Crystals that contain arsenic: formation energy, mean nearest-neighbour distance, density and minimum direct gap

Here are 9 crystals that contain arsenic, each with its formation energy, mean nearest-neighbour distance, density and minimum direct gap. None of these numbers is measured. They come from PBEsol calculations that I ran in GPAW.

```
crystal            formation energy (eV/atom)  mean nearest-neighbour distance (Å)  density (g/cm³)  minimum direct gap (eV)
K3Cu3As2 (R-3m)                        −0.274                                2.740            3.996                     1.17
NaAs (P2_12_12_1)                      −0.362                                2.706            3.390                     0.64
Mg3As2 (P-3m1)                         −0.604                                2.665            3.522                     0.91
Al2InSb2As (Cm)                        −0.174                                2.566            4.741                     0.58
AlGa2In2As5 (Cm)                       −0.280                                2.490            5.139                     0.20
AlGa6SbAs6 (Cm)                        −0.280                                2.473            5.067                     0.29
PtAs2 (Pa-3)                           −0.535                                2.451           10.679                     0.98
B3SbAs2 (I-4m2)                         0.147                                2.112            5.635                     0.83
TaAsO4 (Cmmm)                          −1.990                                2.004            7.358                     0.99
```

- PtAs2 has the highest density here (10.679 g/cm³), while NaAs sits at the other end with 3.390 g/cm³.
- Crystals with a larger mean nearest-neighbour distance mostly turn out to have a lower density.
- The rule does not hold for K3Cu3As2 compared with NaAs. Its mean nearest-neighbour distance is larger (2.740 Å versus 2.706 Å), but its density is higher (3.996 g/cm³ versus 3.390 g/cm³).

Keep in mind that calculations of this sort leave open whether all of these crystals can be made, and some exist only on paper.